The table covers 8 crystals of four elements. Each row gives density and volume per atom as calculated with PET-OMat-S, using UPET 0.3.1.

```
crystal	structure	density (g/cm³)	volume per atom (Å³)
BiSbTe2Se	Imm2	6.89	32.1
AlGaAuP3	P3m1	5.07	21.1
BaTiTe2H2	Pmm2	5.98	20.5
Nb2Mo2Se5S	Pm	6.82	19.6
CuAuPd4Sn2	Pmmm	11.53	16.6
Ba2LuCu3O6	P4/mmm	6.77	15.0
ScAl6GaN8	C2/m	4.46	9.0
Fe2CoNiB4	Pmm2	7.16	7.9
```

Fe2CoNiB4 has the smallest volume per atom, 7.9 Å³, and BiSbTe2Se the largest, 32.1 Å³. Between the volume per atom and the density, this table shows no clear relation. Mean atomic mass divided by volume per atom gives the density. If the mass is in u and the volume in Å³, the factor 1.6605 turns it into g/cm³.